Nitrogen interstitials: defect formation energy and maximum shift of a host atom

For 6 nitrogen interstitials, the defect formation energy and maximum shift of a host atom were calculated with MACE-MPA-0, using MACE, and the results are collected in the following table.

| crystal | crystal structure | defect | defect formation energy (eV) | max. shift of a host atom (Å) |
|---|---|---|---|---|
| Zr3Hg | Pm-3n | N interstitial, cell of 33 atoms | -2.1 | 0.1 |
| Al | fcc | N interstitial, cell of 37 atoms | -1.1 | 0.1 |
| Fe | bcc | N interstitial, cell of 33 atoms | 0.1 | 0.3 |
| ScGaIn4N6 | C2/m | N interstitial, cell of 25 atoms | 2.1 | 0.7 |
| ScAlIn2N4 | Cmmm | N interstitial, cell of 33 atoms | 2.3 | 0.7 |
| Sc4AlN5 | C2/m | N interstitial, cell of 31 atoms | 3.1 | 0.9 |

A tendency can be seen in the table: a larger maximum shift of a host atom mostly comes with a higher defect formation energy. Of the crystals in the table, 3 contain scandium. Their mean maximum shift of a host atom is 0.8 Å, and that of the others 0.2 Å. Here the defects are neutral, and the energies are for atoms exchanged with the pure elements.